## Calculated volumes per atom of crystals of two elements

What follows is a table of 13 crystals of two elements together with their volumes per atom. The values are not measured but calculated, using BLYP+D3 as implemented in VASP 6.6.1. The mean atomic mass is listed alongside the calculated values, although it follows simply from the composition given by the formula.

```
crystal               volume per atom (Å³)  mean atomic mass (u)
LaTe (rock salt)                      34.8                 133.3
FeI2 (CdI2 type)                      33.0                 103.2
InTe (rock salt)                      32.7                 121.2
In2Au (antifluorite)                  25.4                 142.2
SnS2 (CdI2 type)                      24.1                  60.9
TaSe2 (P6_3/mmc)                      23.0                 113.0
VS2 (CdI2 type)                       18.2                  38.4
MgSi (P4/mmm)                         17.2                  26.2
Li2Se (antifluorite)                  16.5                  31.0
CaNi2 (cubic Laves)                   14.6                  52.5
Cu2O (Pn-3m)                          13.4                  47.7
HfO2 (rutile)                         12.8                  70.2
LiF (rock salt)                        7.6                  13.0
```

The volume per atom and the mean atomic mass tend to go together: where the volume per atom is larger, the mean atomic mass is mostly higher as well. Compare VS2 and HfO2. Although the volume per atom of VS2 is larger (18.2 Å³ against 12.8 Å³), its mean atomic mass (38.4 u) is lower than the 70.2 u of HfO2. The volumes per atom range from 7.6 Å³ for LiF up to 34.8 Å³ for LaTe.